## Effective electron mass and density of crystals that contain potassium

Effective electron mass and density, calculated with r2SCAN in the unnamed plane-wave code, for 7 crystals that contain potassium. Values are below.

```
crystal            electron mass (mₑ)  density (g/cm³)
Cs3K2AgSb2 (R-3m)                0.21            4.108
Rb2KBi (F-43m)                   0.10            4.017
K2TaAsO6 (Fm-3m)                 0.36            6.286
K5Li3O4 (P-43m)                  0.46            2.209
CsK3F4 (Pm-3m)                   0.52            3.150
KLi7O4 (P-43m)                   0.61            2.117
K2AgSbCl6 (Fm-3m)                0.36            2.913
```

Crystals with a larger effective electron mass mostly have a lower density. Not without exceptions. Not all pairs follow. For K2TaAsO6, effective electron mass is 0.36 mₑ and density is 6.286 g/cm³. For Rb2KBi, effective electron mass is 0.10 mₑ and density is 4.017 g/cm³. So the larger effective electron mass comes with the higher density here. Largest value of density is for K2TaAsO6 (6.286 g/cm³). Smallest is for KLi7O4 (2.117 g/cm³).